## Values of maximum shift of a host atom, defect formation energy and outward shift of the neighbours for silicon vacancies

Each of the 10 silicon vacancies below is given with its maximum shift of a host atom, defect formation energy and outward shift of the neighbours. These were calculated with PBEsol in VASP.

\begin{tabular}{lrrrrr}
\hline
crystal & crystal structure & defect & max. shift of a host atom (Å) & defect formation energy (eV) & mean outward shift of neighbours (Å) \\
\hline
Si2GeSn3N8 & Pm & Si vacancy (site 1 of 2), cell of 27 atoms & 0.596 & 10.323 & 0.288 \\
Si11Ge3 & R3m & Si vacancy (site 7 of 11), cell of 41 atoms & 0.411 & 2.441 & -0.378 \\
WMoSi4 & Cmme & Si vacancy (next to 1 Mo, 5 Si and 4 W), cell of 35 atoms & 0.168 & 3.152 & -0.032 \\
Pt2SiGe & Pmma & Si vacancy, cell of 31 atoms & 0.151 & 1.284 & 0.084 \\
CaPd2Si2 & I4/mmm & Si vacancy, cell of 24 atoms & 0.123 & 2.113 & 0.058 \\
NbReSi & P-62m & Si vacancy (6-fold site), cell of 26 atoms & 0.104 & 1.704 & -0.091 \\
HfTi3Si4 & Pm & Si vacancy (site 4 of 4), cell of 31 atoms & 0.099 & 2.990 & -0.025 \\
ZrWSi & P-62m & Si vacancy (next to 3 W and 6 Zr), cell of 26 atoms & 0.081 & 3.909 & 0.029 \\
NiSi2 & fluorite & Si vacancy, cell of 23 atoms & 0.066 & 1.037 & 0.050 \\
Pt8Si3Ge & C2/m & Si vacancy (site 2 of 2), cell of 23 atoms & 0.053 & 3.186 & -0.042 \\
\hline
\end{tabular}

Knowing the outward shift of the neighbours of a crystal here says little about its maximum shift of a host atom. The outward shift of the neighbours ranges from -0.378 Å for the Si vacancy in Si11Ge3 to 0.288 Å for the Si vacancy in Si2GeSn3N8.

Each defect is neutral. Its energy assumes atoms are exchanged with the pure elements.